### Crystals that contain boron compared by density and volume per atom

Listed below are 7 crystals that contain boron together with their density and volume per atom, as calculated in GPAW 26.7.0 at the PBEsol+D3(BJ) level. The mean atomic mass in the table is not a calculated result. It follows directly from the chemical formula.

```json
[
  {"crystal": "BP", "structure": "rock salt", "mean atomic mass (u)": 21, "density (g/cm³)": 3.61, "volume per atom (Å³)": 9.6},
  {"crystal": "Al2BP3", "structure": "P3m1", "mean atomic mass (u)": 26, "density (g/cm³)": 2.55, "volume per atom (Å³)": 17.1},
  {"crystal": "GaBPN", "structure": "P-6m2", "mean atomic mass (u)": 31, "density (g/cm³)": 3.64, "volume per atom (Å³)": 14.3},
  {"crystal": "Al2BAsP2", "structure": "I-4m2", "mean atomic mass (u)": 34, "density (g/cm³)": 3.17, "volume per atom (Å³)": 17.6},
  {"crystal": "GaBP2", "structure": "R3m", "mean atomic mass (u)": 36, "density (g/cm³)": 3.80, "volume per atom (Å³)": 15.6},
  {"crystal": "BAs", "structure": "zinc blende", "mean atomic mass (u)": 43, "density (g/cm³)": 5.35, "volume per atom (Å³)": 13.3},
  {"crystal": "BSe", "structure": "P-3m1", "mean atomic mass (u)": 45, "density (g/cm³)": 4.87, "volume per atom (Å³)": 15.3}
]
```

For the density, the extremes are BAs (5.35 g/cm³) and Al2BP3 (2.55 g/cm³), the former being the highest and the latter the lowest. The density and the mean atomic mass tend to rise together: a higher density mostly goes with a higher mean atomic mass. The trend does not hold for BP and Al2BP3. Although the density of BP is higher (3.61 g/cm³ against 2.55 g/cm³), its mean atomic mass of 21 u is lower than the 26 u of Al2BP3. It may seem odd that Al2BP3, with the heavier atoms, is less dense than BP. The explanation is simply that its atoms take up more room (17.1 Å³ against 9.6 Å³), and density is mean atomic mass over volume per atom. The crystals BP and GaBPN have nearly the same density (3.61 g/cm³ and 3.64 g/cm³) but clearly different mean atomic masses (21 u and 31 u).